The values below are calculated, not measured. They give the electronic permittivity and birefringence of 6 crystals that contain carbon, from r2SCAN runs in the unnamed plane-wave code. The atomic positions and cells had been relaxed with PBEsol before these runs. The calculations do not give the mean atomic mass. We obtain it from the formula.

```
crystal,structure,electronic relative permittivity,mean atomic mass (u),"birefringence, extraordinary less ordinary index"
SiC,wurtzite,6.58,20,0.07
SiC,R3m,6.61,20,0.04
SiC,P6_3mc,6.59,20,0.05
In2C3N6,R-3c,3.83,32,0.58
SiC,zinc blende,6.52,20,0.00
GaInC3N6,R3c,4.02,28,0.63
```

GaInC3N6 has the highest birefringence in the table, 0.63. SiC (zinc blende) has the lowest, 0.00. Crystals with a higher mean atomic mass mostly have a higher birefringence as well. There are exceptions. Compare In2C3N6 and GaInC3N6: mean atomic mass 32 u and 28 u, birefringence 0.58 and 0.63. Here the crystal with the higher mean atomic mass has the lower birefringence, against the trend.